### Results for crystals of four elements: formation energy, minimum direct gap and density

For 13 crystals of four elements, the table gives the formation energy, minimum direct gap and density as calculated with r2SCAN. The calculations were run in GPAW 26.7.0. No calculation is involved in the mean atomic mass, which is obtained from the formula.

```
crystal     structure  formation energy (eV/atom)  minimum direct gap (eV)  density (g/cm³)  mean atomic mass (u)
MgSnB2O6          R-3                      -2.516                    4.883            4.522                 26.06
RbK2ScCl6       Fm-3m                      -2.282                    4.623            2.090                 42.13
SnPbCl2F2        P4mm                      -1.884                    3.500            6.015                 72.47
Cs2AgSbCl6      Fm-3m                      -1.524                    2.659            3.838                 70.81
Lu2BeP2S        P-6m2                      -1.207                    1.740            5.323                 75.49
BiSbSeO2         Cmmm                      -0.964                    1.335            8.216                 88.34
BaSrCd4As4      P-3m1                      -0.788                    0.623            6.041                 97.43
ZrCdCu2Se4      I-42m                      -0.752                    1.090            5.468                 80.83
GaInCdSe4        P222                      -0.732                    1.329            5.262                 87.55
AlB2PN2         I-4m2                      -0.680                    1.582            3.175                 17.93
AlGaAg2Se4        I-4                      -0.638                    1.272            5.260                 78.54
AlCd2AuTe4      I-42m                      -0.459                    0.899            6.147                119.90
ZrSi2Ge2C        Imm2                       0.048                    0.481            4.347                 50.78
```

Of the crystals in the table, BiSbSeO2 has the highest density, at 8.216 g/cm³, and RbK2ScCl6 has the lowest, at 2.090 g/cm³. In this table, a higher density mostly goes along with a higher mean atomic mass. This does not hold for SnPbCl2F2 and GaInCdSe4. Although SnPbCl2F2 has the higher density of the two (6.015 g/cm³ against 5.262 g/cm³), its mean atomic mass is lower, at 72.47 u against 87.55 u. That GaInCdSe4 is less dense than SnPbCl2F2 while having heavier atoms follows from the space they occupy. The volume per atom is 27.6 Å³ for GaInCdSe4 and 20.0 Å³ for SnPbCl2F2, and because density is mean atomic mass over volume per atom, the larger volume makes GaInCdSe4 the less dense one.